Films with (100) faces that contain oxygen and their mean nearest-neighbour distance and surface energy

The table below gives the mean nearest-neighbour distance and surface energy of 13 films with (100) faces that contain oxygen. All values come from SevenNet-l3i5 calculations carried out in SevenNet 0.13.0.

| crystal | crystal structure | film | mean nearest-neighbour distance (Å) | surface energy (J/m²) |
|---|---|---|---|---|
| Mg3Zn2O5(100) | C2/m | 17.3 Å | 2.057 | 2.13 |
| RhO2(100) | rutile | 6.7 Å | 1.939 | 1.48 |
| SnSiO4(100) | Pmn2_1 | 7.4 Å | 1.834 | 1.28 |
| ZrO2(100) | P4_2/nmc | 9.1 Å | 2.082 | 1.27 |
| Sr2HfRuO6(100) | I4/m | 8.5 Å | 2.082 | 1.10 |
| HfTiO4(100) | P-42_1m | 7.1 Å | 1.919 | 0.95 |
| BaSrCuO3(100) | Pmmn | 7.4 Å | 2.122 | 0.92 |
| ThSeO(100) | P4/nmm | 8.0 Å | 2.554 | 0.88 |
| LaCuSO(100) | P4/nmm | 3.9 Å | 2.293 | 0.60 |
| Li2GeO3(100) | Cmc2_1 | 4.8 Å | 1.807 | 0.57 |
| ScAlO3(100) | C2/m | 18.5 Å | 1.841 | 0.56 |
| TiVO4(100) | I-4m2 | 7.5 Å | 1.846 | 0.55 |
| Pb3O4(100) | Pbam | 13.6 Å | 2.254 | 0.23 |

The data reveal no systematic link between the mean nearest-neighbour distance and the surface energy.